For 13 crystals that contain carbon, the volume per atom, Fermi velocity and formation energy given below were calculated with PBE in GPAW.

```
crystal          volume per atom (Å³)  mean Fermi velocity (×10⁵ m/s)  formation energy (eV/atom)
SiSn2C (P3m1)                  21.862                           3.461                      0.6792
VGaSiC (P3m1)                  15.391                           2.744                      0.5762
TiSnPbC (P3m1)                 21.474                           2.650                      0.4765
NbVSiC (P4/mmm)                13.044                           4.303                      0.0310
HfAlC2 (R-3m)                  11.404                           4.535                     -0.1285
NbWC2 (Imm2)                   11.000                           3.304                     -0.2110
VWC (P3m1)                     11.808                           4.862                     -0.3295
YCoC2 (Amm2)                   12.058                           2.306                     -0.4221
NbVBC (R3m)                    10.610                           3.610                     -0.4901
TiNbC (R3m)                    13.703                           3.234                     -0.5969
HfCrCN (R3m)                   10.675                           3.240                     -0.7262
HfTaCN (P4/mmm)                11.518                           8.800                     -1.1198
Ti2CN (R-3m)                    9.896                           5.896                     -1.3235
```

Ordered by volume per atom, the crystals fall roughly into the same order of formation energy. The trend does not hold for TiNbC relative to HfAlC2. The volume per atom is larger for TiNbC (13.703 Å³) than for HfAlC2 (11.404 Å³), while the formation energy is lower for TiNbC (-0.5969 eV/atom) than for HfAlC2 (-0.1285 eV/atom). A further exception is HfTaCN, which has a larger volume per atom than NbVBC (11.518 Å³ against 10.610 Å³) but a lower formation energy (-1.1198 eV/atom against -0.4901 eV/atom). At the top of the volume per atom scale stands SiSn2C with 21.862 Å³, at the bottom Ti2CN with 9.896 Å³.